Computed values of mean nearest-neighbour distance, formation energy and density of states near the Fermi level for crystals of space group Cmmm that contain antimony

In the following table I have gathered the mean nearest-neighbour distance, formation energy and density of states near the Fermi level of 7 crystals of space group Cmmm that contain antimony, which were obtained from r2SCAN calculations carried out in VASP.

| crystal | mean nearest-neighbour distance (Å) | formation energy (eV/atom) | DOS within 0.2 eV of the Fermi level (states/eV per atom) |
|---|---|---|---|
| Li3SbTe4 | 2.9853 | -0.580 | 0.2 |
| Na3SbTe4 | 3.1030 | -0.588 | 0.3 |
| Cu2SnSb | 2.9257 | 0.344 | 0.4 |
| Al4Sb3As | 2.8832 | 0.274 | 0.4 |
| Al4Sb3P | 2.7877 | 0.250 | 0.5 |
| Ga4Sb3As | 2.8874 | 0.247 | 0.5 |
| In4Sb3As | 3.0853 | 0.133 | 0.5 |

The formation energy and the mean nearest-neighbour distance appear to be inversely linked, since a higher formation energy generally comes with a smaller mean nearest-neighbour distance in this set. When Cu2SnSb and Al4Sb3P are compared, the tendency is reversed: Cu2SnSb has the higher formation energy, 0.344 eV/atom against 0.250 eV/atom, yet its mean nearest-neighbour distance is larger, 2.9257 Å against 2.7877 Å.